**Summary of elastic constant C12, lattice parameter a and transverse speed of sound in crystals with the cubic perovskite structure**

Here we give calculated elastic constant C12, lattice parameter a and transverse speed of sound for 8 crystals with the cubic perovskite structure. All values come from optB88-vdW runs in SIESTA.

```
crystal,C12 (GPa),a (Å),transverse speed of sound (km/s)
SrTaO3,88.8,4.0506,3.367
BaTaO3,97.1,4.1152,3.407
CaTaO3,87.5,4.0099,3.149
LaGaO3,111.5,3.9213,3.913
KPbCl3,6.9,5.6709,1.652
RbHgBr3,18.2,5.5837,1.461
KHgCl3,19.2,5.3258,1.734
GaBiO3,113.0,3.9139,3.223
```

The highest transverse speed of sound in the table belongs to LaGaO3 (3.913 km/s), the lowest to RbHgBr3 (1.461 km/s). Broadly, a higher elastic constant C12 goes with a higher transverse speed of sound in this set. Despite an elastic constant C12 of 113.0 GPa, higher than the 97.1 GPa of BaTaO3, GaBiO3 has a transverse speed of sound of 3.223 km/s, which is lower than the 3.407 km/s of BaTaO3.